The values in the table were obtained from PBEsol calculations in CP2K and cover the band gap and effective electron mass of 6 crystals of four elements. The geometries came from an earlier relaxation with r2SCAN+rVV10. Unlike the other columns, the mean atomic mass did not come from the calculations. It followed directly from the formula. Band gaps calculated with PBEsol are usually smaller than measured ones. These calculations did not show whether all of these crystals can be made, and some of them exist only on paper.

```
crystal     structure  band gap (eV)  mean atomic mass (u)  electron mass (mₑ)
Ba2TaBiO6        Pmm2           1.65                  76.1               1.213
TaSn2BiO6        Pmm2           1.45                  72.3               0.635
Ca2TaBiO6        Pmm2           1.32                  56.6               1.951
NbPb2BiO6        Pmm2           1.20                  81.2               0.530
TaPb2BiO6        Pmm2           1.16                  90.0               0.518
PdAs6H12O4       C2/m           1.04                  27.5               1.299
```

Across the table, the mean atomic mass was generally lower for crystals whose effective electron mass was larger. The tendency did not hold for Ba2TaBiO6 and TaSn2BiO6. Although the effective electron mass of Ba2TaBiO6 was larger (1.213 mₑ, compared with 0.635 mₑ), its mean atomic mass came out higher (76.1 u, compared with 72.3 u). The effective electron mass ranged from 0.518 mₑ for TaPb2BiO6 to 1.951 mₑ for Ca2TaBiO6, so these two crystals had the smallest and the largest effective electron mass in the set.